The gap between filled and empty levels, change in volume per atom and distance to the site's neighbours shown here for 12 point defects in crystals that contain bismuth come from r2SCAN+D3(BJ)-ATM calculations run in the unnamed plane-wave code.

```
crystal     crystal structure                      defect  gap between filled and empty levels (eV)  change in volume (%)  mean distance to neighbours (Å)
GeBiTe3                 P-31m  Se-doped, cell of 30 atoms                                     0.724                 −0.85                             2.37
BiVO4                I4_1/amd   S-doped, cell of 36 atoms                                     2.588                  3.77                             2.10
Bi2Se3                   R-3m  Ga-doped, cell of 35 atoms                                     0.993                 −0.03                             3.12
Sr2ZnBiP               P2_1/m  Sb-doped, cell of 30 atoms                                     0.610                 −0.47                             2.65
Bi2Te3                   R-3m  Si-doped, cell of 35 atoms                                     0.000                 −2.70                             3.00
BiSb3Te3S3                R3m                     16.7% P                                     0.000                 −3.93                             2.68
InBi3Se6                   Cm  Hf-doped, cell of 30 atoms                                     0.000                 −0.38                             2.71
AlCdBiTe                  R3m  Se-doped, cell of 28 atoms                                     0.461                 −1.42                             2.64
Bi2TeI                   R-3m  As-doped, cell of 32 atoms                                     0.000                 −2.52                             2.83
BiSbTe2Se                 P-1   P-doped, cell of 30 atoms                                     0.000                 −1.93                             2.67
Bi3Te2S                 P-3m1  Se-doped, cell of 48 atoms                                     0.021                 −0.58                             2.89
Al4Bi2O9                 Pbam  Ti-doped, cell of 30 atoms                                     0.997                 −1.15                             1.98
```

The 7 crystals that contain tellurium have a mean gap between filled and empty levels of 0.172 eV, the others one of 1.038 eV. Change in volume per atom and gap between filled and empty levels tend to rise together here: a larger gap between filled and empty levels mostly comes with a larger change in volume per atom. Se-doped AlCdBiTe and Hf-doped InBi3Se6 go against this tendency. The gap between filled and empty levels of Se-doped AlCdBiTe is larger (0.461 eV against 0.000 eV), but its change in volume per atom is smaller (−1.42 % against −0.38 %).